Computed mean nearest-neighbour distance and surface energy of selected films that contain silicon

Using MACE 0.3.16 at the MACE-MPA-0 level, we calculated the mean nearest-neighbour distance and surface energy of 12 films that contain silicon. The values are listed below.

| crystal | crystal structure | film | mean nearest-neighbour distance (Å) | surface energy (J/m²) |
|---|---|---|---|---|
| ZrHfSi4(100) | Pmma | 7.3 Å | 2.51 | 1.83 |
| VSi3C4(11-20) | P3m1 | 4.7 Å | 1.83 | 2.23 |
| CrCoSi2(001) | P2_1 | 4.6 Å | 2.34 | 2.13 |
| Si3C(11-20) | R3m | 6.8 Å | 1.99 | 0.99 |
| NiIrSi2(110) | Pmm2 | 6.7 Å | 2.35 | 1.17 |
| LaOs2Si2(100) | I4/mmm | 8.4 Å | 2.53 | 1.86 |
| SiGe2C3(010) | Cm | 9.6 Å | 1.74 | 0.87 |
| CeSi(010) | Pnma | 3.8 Å | 2.67 | 1.02 |
| NiRu2Si2Ge(110) | P4/mmm | 6.3 Å | 2.45 | 1.07 |
| NiPtSiGe(110) | P4mm | 9.4 Å | 2.45 | 0.75 |
| WMo2Si6(010) | Immm | 7.8 Å | 2.58 | 2.34 |
| NbWSi4(100) | Cmmm | 6.9 Å | 2.57 | 1.83 |

- The mean nearest-neighbour distance ranges from 1.74 Å for SiGe2C3(010) to 2.67 Å for CeSi(010).
- No clear trend links the mean nearest-neighbour distance to the surface energy in these results.
- Although the mean nearest-neighbour distance of CrCoSi2(001) (2.34 Å) is almost equal to that of NiIrSi2(110) (2.35 Å), their surface energies differ clearly, at 2.13 J/m² and 1.17 J/m².